For this exercise we took 11 crystals of space group Pa-3 and calculated their elastic constant C12, density and Young's modulus with PET-MAD-S 1.6, using UPET 0.3.1. The results are in the table.

<table>
<tr><th>crystal</th><th>C12 (GPa)</th><th>density (g/cm³)</th><th>Young's modulus (GPa)</th></tr>
<tr><td>CdSe2</td><td>37</td><td>6.041</td><td>61.45</td></tr>
<tr><td>HgSe2</td><td>43</td><td>7.608</td><td>27.34</td></tr>
<tr><td>OsS2</td><td>44</td><td>9.412</td><td>323.59</td></tr>
<tr><td>ZnSe2</td><td>47</td><td>5.934</td><td>87.57</td></tr>
<tr><td>FeS2</td><td>52</td><td>5.059</td><td>293.64</td></tr>
<tr><td>NiTe2</td><td>52</td><td>7.923</td><td>88.55</td></tr>
<tr><td>ZnS2</td><td>62</td><td>4.103</td><td>101.37</td></tr>
<tr><td>PtP2</td><td>62</td><td>9.067</td><td>269.99</td></tr>
<tr><td>NiP2</td><td>72</td><td>4.955</td><td>216.34</td></tr>
<tr><td>PdP2</td><td>76</td><td>5.901</td><td>186.22</td></tr>
<tr><td>PtTe2</td><td>83</td><td>10.026</td><td>26.93</td></tr>
</table>

The elastic constant C12 was highest for PtTe2 at 83 GPa and lowest for CdSe2 at 37 GPa. We looked for a trend between the density and the elastic constant C12 and did not find one in this table. With a density of 5.934 g/cm³, ZnSe2 was almost level with PdP2 at 5.901 g/cm³. The elastic constant C12, however, was 47 GPa for ZnSe2 and 76 GPa for PdP2. For the series ZnSe2 47 GPa, CdSe2 37 GPa, HgSe2 43 GPa, we replaced one element by the next one down its group. The elastic constant C12 changed direction along the way. We split the table into two groups. The 3 crystals that contain selenium had a mean elastic constant C12 of 42 GPa, and the rest had a mean of 63 GPa.